**Sheets that contain iodine: calculated electron affinity, ionisation energy and band gap**

The table lists the electron affinity, ionisation energy and band gap of 8 sheets that contain iodine, as calculated with r2SCAN+rVV10 in VASP. The structures entering these calculations were taken from an earlier relaxation with r2SCAN+D3(BJ).

```
crystal,form,electron affinity (eV),ionisation energy (eV),band gap (eV)
SnPbI6,2 layers,5.35,6.4,1.05
ZrIN,2 layers,4.44,6.1,1.71
InTeI,single layer,4.43,6.1,1.65
ThTe2I2,2 layers,4.29,5.7,1.37
MgZnI4,2 layers,4.09,6.5,2.45
SbAsI6,single layer,3.96,6.2,2.27
PbI2,4 layers,3.82,6.5,2.67
LaIO,single layer,2.95,6.9,3.94
```

Among these crystals, the band gap of LaIO is the largest, at 3.94 eV. That of SnPbI6 is the smallest, at 1.05 eV. As a general tendency, the electron affinity is smaller where the band gap is larger. An exception is found in ZrIN and ThTe2I2: although the band gap of ZrIN is larger (1.71 eV against 1.37 eV), its electron affinity is larger than that of ThTe2I2 (4.44 eV against 4.29 eV).